We calculated the effective hole mass and band gap for 8 crystals of space group P1 with PBEsol in CP2K 2026.2. The results are given in the table. The structures used here had first been relaxed with a different method, r2SCAN. Unlike the other columns, the mean atomic mass was not calculated but taken from the chemical formula.

```
crystal	hole mass (mₑ)	mean atomic mass (u)	band gap (eV)
CdHg5Se6	1.1	132.4	0.8
Zn4TeSe2S	0.2	72.4	0.6
CdHg5Te6	0.5	156.7	0.6
Zr3HfO8	1.8	48.3	3.8
Rb2Au2ICl5	0.3	86.9	0.6
TaNb5O15	1.9	42.2	2.6
CdHg5S6	1.4	109.0	1.2
Rb2Au2I3Cl3	0.2	105.2	0.4
```

With only one element exchanged for its heavier group partner at each step, the effective hole mass went down every time: CdHg5S6 1.4 mₑ, CdHg5Se6 1.1 mₑ, CdHg5Te6 0.5 mₑ. As a rule, though not without exceptions, the crystals with the larger effective hole mass were also those with the larger band gap. Comparing TaNb5O15 with Zr3HfO8 gave a counterexample. The effective hole mass of TaNb5O15, 1.9 mₑ, was larger than that of Zr3HfO8, 1.8 mₑ, whereas its band gap, 2.6 eV, was smaller than the 3.8 eV found for Zr3HfO8.